**Results for crystals that contain hafnium: minimum direct gap, effective hole mass and effective electron mass**

Below are 9 crystals that contain hafnium. Their minimum direct gap, effective hole mass and effective electron mass come from calculations with PBE, run in CP2K 2026.2. A different method, r2SCAN, was used to relax the structures first.

```
crystal        structure  minimum direct gap (eV)  hole mass (mₑ)  electron mass (mₑ)
Hf4Ti2SiGeO16      P-4m2                      3.8             4.0               1.709
HfSiGe2Sn4O16       Fmmm                      1.3             2.0               0.231
LuHf2TaO8            I-4                      4.0             1.9               1.866
HfSi2GeO8           Pmmm                      1.8             1.8               0.515
NaLaHf2O6          I-42m                      4.1             1.2               0.950
HfSiSe4         I4_1/amd                      0.8             0.8               0.196
HfSi5C6             P3m1                      1.3             0.8               1.228
ZrHfTiO6            P3m1                      2.1             0.7               1.945
Hf2SnPbO6           Amm2                      2.5             0.6               0.337
```

For the effective hole mass, the two ends of the range are Hf4Ti2SiGeO16 and Hf2SnPbO6. Hf4Ti2SiGeO16 sits at the top with 4.0 mₑ, and Hf2SnPbO6 sits at the bottom with 0.6 mₑ. We find no clear trend connecting effective hole mass and minimum direct gap for these crystals. Averaged over the 3 crystals that contain germanium, the effective hole mass is 2.6 mₑ. Averaged over all other crystals, it is 1.0 mₑ.